The table below lists 8 vanadium vacancies in crystals that contain vanadium with their defect formation energy and outward shift of the neighbours. All values were calculated with PBE in GPAW 26.7.0.

| crystal | crystal structure | defect | defect formation energy (eV) | mean outward shift of neighbours (Å) |
|---|---|---|---|---|
| Ta2VC3 | P-3m1 | V vacancy, cell of 23 atoms | 4.21 | 0.042 |
| ZrVSi | P4/nmm | V vacancy, cell of 23 atoms | 2.90 | -0.018 |
| TiVC2 | R-3m | V vacancy, cell of 27 atoms | 6.23 | 0.051 |
| TaVC2 | P4/mmm | V vacancy, cell of 31 atoms | 3.91 | 0.043 |
| VGe3 | Pm-3n | V vacancy, cell of 31 atoms | 0.77 | 0.011 |
| TaNbV2O10 | Pm | V vacancy (4-fold site), cell of 27 atoms | 12.66 | 0.295 |
| TaV2 | cubic Laves | V vacancy, cell of 23 atoms | 2.56 | -0.146 |
| V3Al | Pm-3n | V vacancy, cell of 31 atoms | 2.05 | 0.039 |

Of all crystals here, the V vacancy in VGe3 comes out with the lowest defect formation energy, 0.77 eV. At the other end is the V vacancy in TaNbV2O10, with 12.66 eV. On the whole, a higher defect formation energy tends to come with a larger outward shift of the neighbours. The V vacancy in ZrVSi and the V vacancy in V3Al go against this tendency. With a defect formation energy of 2.90 eV, the V vacancy in ZrVSi is above the V vacancy in V3Al (2.05 eV), while the outward shift of the neighbours of the V vacancy in ZrVSi, -0.018 Å, is smaller than that of the V vacancy in V3Al, 0.039 Å. The defects are neutral, and their energies are given for atoms exchanged with the pure elements.